# Computed values for crystals that contain indium: mean nearest-neighbour distance, density and formation energy

This table covers 8 crystals that contain indium. For each, the mean nearest-neighbour distance, density and formation energy were computed with PBEsol. VASP was used.

| crystal | mean nearest-neighbour distance (Å) | density (g/cm³) | formation energy (eV/atom) |
|---|---|---|---|
| V2InTlO6 (R3) | 1.7738 | 3.570 | -1.629 |
| Sc2GaInS6 (Cm) | 2.3943 | 3.674 | -1.224 |
| In7AsP6 (R3m) | 2.5507 | 4.896 | -0.198 |
| Sr3InN3 (P6_3/m) | 2.3185 | 4.981 | -0.551 |
| Al3In3As2N4 (P3m1) | 2.1146 | 5.228 | -0.276 |
| In5Ni6Pd (Imm2) | 2.5554 | 8.749 | -0.169 |
| InBi5 (P-62m) | 3.3608 | 10.864 | 0.072 |
| In2AgAu2Pd5 (Pm) | 2.7432 | 12.739 | -0.154 |

Crystals with a larger mean nearest-neighbour distance mostly have a higher formation energy as well. This is a tendency, not a strict rule. One exception is Sc2GaInS6 compared with Al3In3As2N4: Sc2GaInS6 has the larger mean nearest-neighbour distance of the two (2.3943 Å against 2.1146 Å), yet its formation energy is lower (-1.224 eV/atom against -0.276 eV/atom). Of all entries, the mean nearest-neighbour distance of InBi5 is largest (3.3608 Å). That of V2InTlO6 is smallest (1.7738 Å).